# Minimum direct gap, ionisation energy and electron affinity across films with (0001) faces that contain oxygen

Listed here are 6 films with (0001) faces that contain oxygen, each with its minimum direct gap, ionisation energy and electron affinity as calculated in VASP 6.6.1 at the HSEsol level. Structure relaxation was done separately with PBEsol before the calculations shown here.

```
crystal         crystal structure    film  minimum direct gap (eV)  ionisation energy (eV)  electron affinity (eV)
SnO2(0001)                 P3_221  10.4 Å                    3.323                     8.6                    5.31
Mg2Pt3O8(0001)               R-3m  14.5 Å                    2.992                     8.2                    5.19
SiO2(0001)                 P3_221   5.5 Å                    5.237                     9.5                    4.43
Lu2O3(0001)                 P-3m1  11.4 Å                    5.367                     7.7                    2.44
Al2O3(0001)                  R-3c   4.3 Å                    4.930                     6.8                    1.86
MgGeO3(0001)                  R-3  18.3 Å                    5.608                     7.2                    1.62
```

Crystals with a larger electron affinity mostly have a smaller minimum direct gap, although the trend is not strict. The tendency does not hold for SnO2(0001) and Mg2Pt3O8(0001). Although the electron affinity of SnO2(0001) is larger (5.31 eV against 5.19 eV), its minimum direct gap is larger than that of Mg2Pt3O8(0001) (3.323 eV against 2.992 eV). Looking at the minimum direct gap, the values span from 2.992 eV for Mg2Pt3O8(0001) to 5.608 eV for MgGeO3(0001).